### Results for crystals that contain antimony, density of states near the Fermi level, mean nearest-neighbour distance and formation energy

Calculated density of states near the Fermi level, mean nearest-neighbour distance and formation energy are given for 11 crystals that contain antimony. The calculations were done with PBEsol in VASP 6.6.1. Unlike the other columns, the mean atomic mass is taken from the formula. No calculation is needed for it.

| crystal | DOS within 0.2 eV of the Fermi level (states/eV per atom) | mean nearest-neighbour distance (Å) | formation energy (eV/atom) | mean atomic mass (u) |
|---|---|---|---|---|
| Ir7Sb (Fm-3m) | 0.8 | 2.7500 | 0.069 | 183.41 |
| Pd2BiSb (P-6m2) | 0.5 | 2.7675 | -0.381 | 135.90 |
| CaHgSb (P-62m) | 0.3 | 3.0795 | -0.607 | 120.81 |
| Cu3AuSb4 (P2/m) | 0.4 | 2.6360 | -0.015 | 109.33 |
| Cs4Sb3Cl3 (Cm) | 1.1 | 3.1368 | -1.031 | 100.33 |
| AlIn3Sb3P (P3m1) | 0.0 | 2.6669 | -0.071 | 95.96 |
| InNi4Sn2Sb (I4/mmm) | 0.6 | 2.5799 | 0.069 | 88.60 |
| Ca2CdSb (Amm2) | 0.3 | 3.0895 | -0.704 | 78.58 |
| MgSiSb2 (R3m) | 0.4 | 2.6113 | 0.123 | 73.98 |
| AlIn2SbN2 (I-4m2) | 0.3 | 2.2073 | -0.293 | 67.73 |
| Ni7Sb (Fm-3m) | 1.4 | 2.5286 | -0.054 | 66.58 |

At the top of the range in mean nearest-neighbour distance stands Cs4Sb3Cl3, with 3.1368 Å. At the bottom stands AlIn2SbN2, with 2.2073 Å. On the whole, the mean nearest-neighbour distance is smaller in crystals whose formation energy is higher. The trend is not without exceptions. Ir7Sb is an exception. Its formation energy is higher than that of AlIn2SbN2 (0.069 eV/atom against -0.293 eV/atom). Yet its mean nearest-neighbour distance, 2.7500 Å, is larger than that of AlIn2SbN2, 2.2073 Å. Calculations of this kind do not show whether all of these crystals can be made. Some of them exist only on paper.